The table contains 15 crystals that contain cobalt together with their density of states near the Fermi level and degree of spin polarisation near the Fermi level, which were calculated with PBEsol in FLEUR.

```
crystal	structure	DOS within 0.2 eV of the Fermi level (states/eV per atom)	degree of spin polarisation (%)
ZrCo2Sn	Heusler	0.330	43.24
Al4Co2NiIr	P4/mmm	0.429	30.45
NbCoAgRu	Pmmm	0.666	64.20
Co3Pd2PtSi3	Amm2	0.877	38.93
CoCuAg2	P2/m	0.913	67.16
FeCoPt	C2/m	0.941	61.09
FeCo2Pd2	R3m	0.970	59.69
FeCo2	C2/m	1.004	52.29
FeCo6Pt	P4/mmm	1.161	63.42
FeCoPd	P3m1	1.188	71.04
MnCo	P4/mmm	1.189	24.88
Co2PtGe	Heusler	1.254	60.33
CoNi3Pt4	P4mm	1.345	50.81
MnCo2Ni4Ru	Pmm2	1.362	6.41
Co2NiSn	Heusler	1.388	63.83
```

The density of states near the Fermi level ranged from 0.330 states/eV per atom for ZrCo2Sn to 1.388 states/eV per atom for Co2NiSn. I looked for a link between degree of spin polarisation near the Fermi level and density of states near the Fermi level but found none that was clear in these data.